**Density and mean nearest-neighbour distance calculated for crystals that contain zinc**

The table below lists the density and mean nearest-neighbour distance of 6 crystals that contain zinc, all calculated with HSE12 in the unnamed plane-wave code.

```
crystal             density (g/cm³)  mean nearest-neighbour distance (Å)
ZnTe (NiAs type)                6.7                                2.875
CaZnTe2 (P-31m)                 5.3                                3.016
CaZn5Te6 (P-31m)                6.2                                2.892
ZnCo2Si (P4/mmm)                8.2                                2.356
ZnCd2Co6Si3 (Cmmm)              8.6                                2.384
Ca2ZnTe3 (P6_322)               4.9                                3.091
```

Of the crystals in the table, Ca2ZnTe3 had the largest mean nearest-neighbour distance, at 3.091 Å, and ZnCo2Si the smallest mean nearest-neighbour distance, at 2.356 Å. Crystals with a larger mean nearest-neighbour distance mostly had a lower density. The tendency did not hold for ZnCd2Co6Si3 and ZnCo2Si. Although the mean nearest-neighbour distance of ZnCd2Co6Si3 was larger (2.384 Å, compared with 2.356 Å), its density came out higher (8.6 g/cm³, compared with 8.2 g/cm³).